Data on films with (001) faces: electron affinity, band gap and ionisation energy

Calculated with RPBE in SIESTA 5.4.2, the electron affinity, band gap and ionisation energy of 10 films with (001) faces are set out below. The geometries were taken from an earlier relaxation with PBEsol.

| crystal | crystal structure | film | electron affinity (eV) | band gap (eV) | ionisation energy (eV) |
|---|---|---|---|---|---|
| GeSnO4(001) | P2_1/c | 9.8 Å | 6.4 | 0.861 | 7.2 |
| KBrO4(001) | I4_1/a | 13.0 Å | 4.0 | 3.213 | 7.2 |
| Al4SiO8(001) | C2/m | 7.4 Å | 3.9 | 2.506 | 6.4 |
| YNbO4(001) | P2/c | 7.9 Å | 3.2 | 3.547 | 6.8 |
| Ta3N5(001) | Cmcm | 15.4 Å | 3.1 | 1.205 | 4.3 |
| ZrO2(001) | P2_1/c | 5.2 Å | 2.7 | 3.976 | 6.7 |
| Mg4ZnO5(001) | Immm | 7.5 Å | 2.4 | 1.687 | 4.1 |
| LiAlO2(001) | P4_12_12 | 14.1 Å | 2.2 | 4.056 | 6.2 |
| ZrHfO4(001) | P2/c | 7.9 Å | 2.0 | 3.439 | 5.5 |
| HfO2(001) | rutile | 6.4 Å | 1.7 | 4.358 | 6.1 |

The largest electron affinity in the table belongs to GeSnO4(001), at 6.4 eV, and the smallest to HfO2(001), at 1.7 eV. The ionisation energies and electron affinities broadly rise together: crystals with a higher ionisation energy mostly show a larger electron affinity. Compare LiAlO2(001) with Ta3N5(001): the ionisation energy is 6.2 eV for LiAlO2(001) and 4.3 eV for Ta3N5(001), so higher for LiAlO2(001), whereas the electron affinity of LiAlO2(001), 2.2 eV, is smaller than that of Ta3N5(001), 3.1 eV.